Crystals of space group P3_1: lattice parameter a and maximum atomic spin moment

The table lists the lattice parameter a and maximum atomic spin moment of 9 crystals of space group P3_1, calculated with PBE+U in VASP. No calculation is required for the mean atomic mass, which is fixed by the formula.

<table>
<tr><th>crystal</th><th>a (Å)</th><th>max. spin moment of an atom (μB)</th><th>mean atomic mass (u)</th></tr>
<tr><td>Na2VOF5</td><td>5.457</td><td>0.0</td><td>23.1</td></tr>
<tr><td>VAg2OF5</td><td>5.565</td><td>0.0</td><td>42.0</td></tr>
<tr><td>VGeCO5</td><td>6.753</td><td>2.7</td><td>26.9</td></tr>
<tr><td>VCoO2F4</td><td>5.311</td><td>3.0</td><td>27.2</td></tr>
<tr><td>LaMnBO5</td><td>7.056</td><td>3.0</td><td>35.6</td></tr>
<tr><td>LaMnAlO5</td><td>7.266</td><td>3.0</td><td>37.6</td></tr>
<tr><td>VMnO2F4</td><td>5.223</td><td>3.8</td><td>26.7</td></tr>
<tr><td>FeCu2OF5</td><td>5.087</td><td>4.3</td><td>32.7</td></tr>
<tr><td>GdGeBO5</td><td>6.907</td><td>6.8</td><td>40.1</td></tr>
</table>

From these values, no systematic dependence of the mean atomic mass on the maximum atomic spin moment can be identified. Averaged over the 5 crystals that contain vanadium, the maximum atomic spin moment is 1.9 μB. For the other crystals the average is 4.3 μB.